# Crystals of space group P4/nmm and their volumes per atom

We calculated the volumes per atom of 14 crystals of space group P4/nmm with PBE, using the unnamed code, and collected the results in the table. The mean atomic mass is not a calculated result. It follows directly from the formula.

| crystal | mean atomic mass (u) | volume per atom (Å³) |
|---|---|---|
| HF | 10.00 | 9.63 |
| IrC | 102.12 | 11.75 |
| MnSiO | 33.01 | 13.71 |
| Ca2Al3O3 | 26.14 | 15.01 |
| AgSi | 67.98 | 16.83 |
| InH | 57.91 | 17.06 |
| Ti2W | 93.19 | 17.44 |
| GeSn2O3 | 59.67 | 17.64 |
| TaBiO | 135.31 | 20.36 |
| SrAlO | 43.53 | 22.24 |
| Ag3BiAs | 121.50 | 26.82 |
| Sb | 121.76 | 30.36 |
| CaTl2 | 149.61 | 31.04 |
| SnTe | 123.16 | 33.96 |

Where the mean atomic mass is higher, the volume per atom is usually larger too. An exception is IrC: its mean atomic mass is higher than that of SrAlO (102.12 u against 43.53 u), yet its volume per atom is smaller (11.75 Å³ against 22.24 Å³). The largest volume per atom in the table belongs to SnTe (33.96 Å³), the smallest to HF (9.63 Å³).